Calculated Young's modulus, mean nearest-neighbour distance and Poisson's ratio of crystals of space group Imm2

The table gives Young's modulus, mean nearest-neighbour distance and Poisson's ratio for 15 crystals of space group Imm2, calculated with MACE-MPA-0 in MACE. The mean atomic mass comes from the formula, not from the calculations.

| crystal | Young's modulus (GPa) | mean nearest-neighbour distance (Å) | Poisson's ratio | mean atomic mass (u) |
|---|---|---|---|---|
| HfVP2 | 225.0 | 2.476 | 0.2519 | 73 |
| TaCrN2 | 332.7 | 2.114 | 0.2926 | 65 |
| ZrTiCrN3 | 245.1 | 2.090 | 0.3166 | 39 |
| Zn2Hg2PbS5 | 33.0 | 2.466 | 0.3764 | 90 |
| HfNb2VSi8 | 211.7 | 2.507 | 0.2788 | 53 |
| Ta3As2P | 308.9 | 2.552 | 0.2454 | 121 |
| YTaW2Mo2 | 165.1 | 2.829 | 0.3574 | 138 |
| AlGaTlP3 | 86.8 | 2.426 | 0.3202 | 66 |
| ZrHfTiSiO8 | 244.7 | 1.888 | 0.2924 | 39 |
| Ga3SbP2 | 95.2 | 2.428 | 0.2658 | 65 |
| In3SbP2 | 59.3 | 2.620 | 0.3226 | 88 |
| Mg2CdSe2S | 44.4 | 2.531 | 0.3442 | 59 |
| VW3Si4Ge4 | 343.4 | 2.602 | 0.1986 | 84 |
| Al3SbP2 | 97.9 | 2.423 | 0.2958 | 44 |
| ZrHf3N4 | 376.9 | 2.262 | 0.2583 | 85 |

Of the crystals listed, Zn2Hg2PbS5 has the highest Poisson's ratio (0.3764). The lowest belongs to VW3Si4Ge4 (0.1986). Crystals with a higher Poisson's ratio mostly have a lower Young's modulus. Not every pair follows the tendency. ZrTiCrN3 has a higher Poisson's ratio than Ga3SbP2 (0.3166 and 0.2658), but its Young's modulus is higher (245.1 GPa and 95.2 GPa). ZrTiCrN3 (0.3166) and AlGaTlP3 (0.3202) are close in Poisson's ratio, yet their Young's modulus values, 245.1 GPa and 86.8 GPa, differ clearly.